## Mean nearest-neighbour distance, formation energy and density calculated for crystals of space group Imma

We calculated the mean nearest-neighbour distance, formation energy and density of 7 crystals of space group Imma with PBEsol in Quantum ESPRESSO 7.5. The results are collected in the table.

```
crystal	mean nearest-neighbour distance (Å)	formation energy (eV/atom)	density (g/cm³)
Si2GeN4	1.827	-0.771	5.0
TiNbN2	2.127	-1.589	7.1
HfNbN2	2.211	-1.593	11.4
ZrNbN2	2.224	-1.590	7.9
Ge4C	2.259	0.632	5.5
Ca3SiO	2.485	-1.551	2.7
Li2ZrTi	2.887	0.117	3.2
```

- In general, the formation energy is lower where the density is higher.
- The tendency fails for Ge4C and Ca3SiO. Although Ge4C has the higher density, 5.5 g/cm³ against 2.7 g/cm³, its formation energy of 0.632 eV/atom is higher than the -1.551 eV/atom of Ca3SiO.
- The formation energy decreases steadily down the group in the series TiNbN2 -1.589 eV/atom, ZrNbN2 -1.590 eV/atom, HfNbN2 -1.593 eV/atom.
- Ge4C shows the highest formation energy in the table, 0.632 eV/atom, while HfNbN2 shows the lowest, -1.593 eV/atom.
- The 3 crystals that contain niobium have a mean formation energy of -1.591 eV/atom. For the others, the mean is -0.393 eV/atom.